Point defects in crystals that contain rubidium: maximum shift of a host atom and defect formation energy

We calculated maximum shift of a host atom and defect formation energy for 13 point defects in crystals that contain rubidium. All values come from PBE calculations carried out in VASP.

| crystal | crystal structure | defect | max. shift of a host atom (Å) | defect formation energy (eV) |
|---|---|---|---|---|
| Rb2Mg2BiSb | P4mm | Sb-on-Bi antisite, cell of 24 atoms | 0.0 | -0.3 |
| CsRbH2 | R-3m | Rb-on-Cs antisite, cell of 28 atoms | 0.1 | 0.0 |
| RbI | rock salt | Cu interstitial, cell of 33 atoms | 0.1 | 2.9 |
| RbKSn2O3 | R-3m | Rb vacancy, cell of 27 atoms | 0.2 | 2.4 |
| CsRb | P4/mmm | Rb vacancy, cell of 31 atoms | 0.2 | 0.2 |
| CsRbK2I2Br2 | I-4m2 | Cs-on-K antisite (next to 2 Br and 4 I), cell of 32 atoms | 0.2 | -0.1 |
| RbF | P6_3/mmc | Rb vacancy, cell of 31 atoms | 0.2 | 0.2 |
| RbLuO2 | R-3m | Lu vacancy, cell of 27 atoms | 0.4 | 11.6 |
| CsRbICl | P4mm | Cl-on-I antisite, cell of 32 atoms | 0.4 | -0.7 |
| Rb | P-1 | Rb vacancy (site 1 of 8), cell of 23 atoms | 0.5 | 0.2 |
| Rb2WCl6 | Fm-3m | W vacancy, cell of 35 atoms | 0.6 | 2.3 |
| Rb2PtBr6 | Fm-3m | Br interstitial, cell of 37 atoms | 0.7 | 1.1 |
| Rb4FeSbCl12 | P4/mmm | Sb interstitial, cell of 37 atoms | 0.8 | -1.7 |

The defect formation energy and the maximum shift of a host atom vary largely independently of one another across the table. The mean maximum shift of a host atom is 0.6 Å for the 3 crystals that contain chlorine and 0.3 Å for all other entries. Among these crystals, the Sb interstitial in Rb4FeSbCl12 has the largest maximum shift of a host atom, 0.8 Å, and the Sb-on-Bi antisite in Rb2Mg2BiSb has the smallest, 0.0 Å.

The energies listed are those of neutral defects, where atoms are exchanged with the pure elements.